Overview of the density and mean nearest-neighbour distance of crystals that contain cobalt

The table below lists the density and mean nearest-neighbour distance of 6 crystals that contain cobalt, which I calculated with SevenNet-0 in SevenNet. Unlike the other columns, the mean atomic mass was not calculated but obtained from the formula.

```
crystal   structure  density (g/cm³)  mean atomic mass (u)  mean nearest-neighbour distance (Å)
CoCu2        I4/mmm             8.95                    62                                 2.47
VCo2Ni         R-3m             8.63                    57                                 2.43
Co4SiGe      Pmn2_1             8.30                    56                                 2.34
MnCo2Si     Heusler             7.48                    50                                 2.44
AlCo      NiAs type             5.55                    43                                 2.51
Co3NiSi8      Pm-3m             4.92                    38                                 2.32
```

The density ranges from 4.92 g/cm³ for Co3NiSi8 to 8.95 g/cm³ for CoCu2. Every crystal occupies the same position in the order by mean atomic mass as in the order by density.